## Band gaps for a set of crystals with the wurtzite structure

The following table contains calculated values of the band gaps for 8 crystals with the wurtzite structure. The calculations were carried out in VASP with r2SCAN+rVV10. All calculations were performed on structures previously relaxed with r2SCAN. The mean atomic mass is included for reference. It is obtained from the formula, not from the calculations.

| crystal | band gap (eV) | mean atomic mass (u) |
|---|---|---|
| BN | 5.7 | 12.4 |
| SiC | 2.6 | 20.0 |
| AlN | 4.9 | 20.5 |
| GaN | 2.3 | 41.9 |
| SiSn | 0.4 | 73.4 |
| AlSb | 1.4 | 74.4 |
| RhGe | 0.0 | 87.8 |
| GaSb | 0.4 | 95.7 |

A larger band gap tends to go with a lower mean atomic mass in this table. AlN and SiC run against this tendency. Although AlN has the larger band gap (4.9 eV, compared with 2.6 eV for SiC), its mean atomic mass of 20.5 u is higher than the 20.0 u of SiC. The smallest band gap is obtained for RhGe, with 0.0 eV, and the largest for BN, with 5.7 eV.